**Computed distance to the site's neighbours and change in volume per atom for a set of antimony-doped crystals that contain germanium**

Here we compare 18 antimony-doped crystals that contain germanium in terms of their distance to the site's neighbours and change in volume per atom. The values were computed with r2SCAN, using GPAW.

```
crystal	crystal structure	defect	mean distance to neighbours (Å)	change in volume (%)
ZnGeH6	R-3	Sb-doped, cell of 32 atoms	1.8613	9.43
Ge	P6_3/mmc	Sb-doped, cell of 32 atoms	2.6376	2.57
Si7Ge	R-3m	Sb-doped, cell of 32 atoms	2.6841	2.31
Si3Ge5Sn2	R3m	Sb-doped, cell of 30 atoms	2.7067	2.23
YAl2Ge2	P-3m1	Sb-doped, cell of 30 atoms	2.7231	2.15
Si6GeC	R3	Sb-doped, cell of 32 atoms	2.4400	2.01
Si5Ge7	P3m1	Sb-doped, cell of 36 atoms	2.6218	1.86
SiGe	P-3m1	Sb-doped, cell of 32 atoms	2.5888	1.86
SiGe6	R-3m	Sb-doped, cell of 42 atoms	2.6336	1.80
SiGe2C3	Cm	Sb-doped, cell of 36 atoms	2.2043	1.78
Si3Ge2	Cm	Sb-doped, cell of 30 atoms	2.5965	1.65
LiAlGe	half-Heusler	Sb-doped, cell of 48 atoms	2.7586	1.20
Si11Ge5	Pm	Sb-doped, cell of 32 atoms	2.5819	1.18
Si7Ge3	Cm	Sb-doped, cell of 30 atoms	2.5835	1.18
Ge4SnC	P3m1	Sb-doped, cell of 24 atoms	2.5908	1.04
Si3Ge2Sn2C3	P3m1	Sb-doped, cell of 30 atoms	2.1958	0.58
SiGe6Sn	P3m1	Sb-doped, cell of 32 atoms	2.6334	0.45
Ge4Te3Se	Pm	Sb-doped, cell of 32 atoms	2.7486	0.35
```

In this set, no crystal exceeds Sb-doped ZnGeH6 in change in volume per atom (9.43 %), and none falls below Sb-doped Ge4Te3Se (0.35 %). The change in volume per atom does not follow the distance to the site's neighbours in any recognisable way across this set.